# Crystals of four elements: transverse speed of sound, density and mean nearest-neighbour distance

For each of 12 crystals of four elements, the table gives transverse speed of sound, density and mean nearest-neighbour distance. These are PET-OMat-S results obtained with UPET 0.3.1.

| crystal | structure | transverse speed of sound (km/s) | density (g/cm³) | mean nearest-neighbour distance (Å) |
|---|---|---|---|---|
| Zr5Hf2CN6 | Cm | 3.960 | 8.88 | 2.263 |
| MgZnCd2Se4 | Cm | 1.941 | 4.75 | 2.566 |
| Mn2Al3InCo2 | Fmmm | 3.054 | 6.66 | 2.574 |
| Mg6CdTe4Se3 | R3m | 1.865 | 3.80 | 2.698 |
| BeFeNiSi | F-43m | 4.060 | 6.42 | 2.336 |
| TaNb2W5C6 | Pm | 3.060 | 13.64 | 2.164 |
| Li2TaSbO6 | R3 | 4.092 | 6.38 | 1.984 |
| Zr3TiCo4Sb4 | P-43m | 3.152 | 7.82 | 2.607 |
| In6Sb3As2P | P3m1 | 1.945 | 5.26 | 2.726 |
| Al2In3Bi2As3 | R3m | 1.933 | 5.57 | 2.654 |
| Zr2HfTiN4 | Cm | 3.990 | 8.42 | 2.223 |
| Si3Ge2SnC2 | Cmm2 | 2.981 | 4.62 | 2.099 |

- The table shows a tendency toward a smaller mean nearest-neighbour distance in crystals with a higher transverse speed of sound.
- Against the tendency: transverse speed of sound 4.060 km/s for BeFeNiSi and 2.981 km/s for Si3Ge2SnC2, mean nearest-neighbour distance 2.336 Å and 2.099 Å. The mean nearest-neighbour distance of BeFeNiSi is thus larger despite its higher transverse speed of sound.
- The 3 crystals that contain zirconium have a mean transverse speed of sound of 3.701 km/s, the others one of 2.770 km/s.
- Of the crystals listed, Li2TaSbO6 has the highest transverse speed of sound and Mg6CdTe4Se3 the lowest.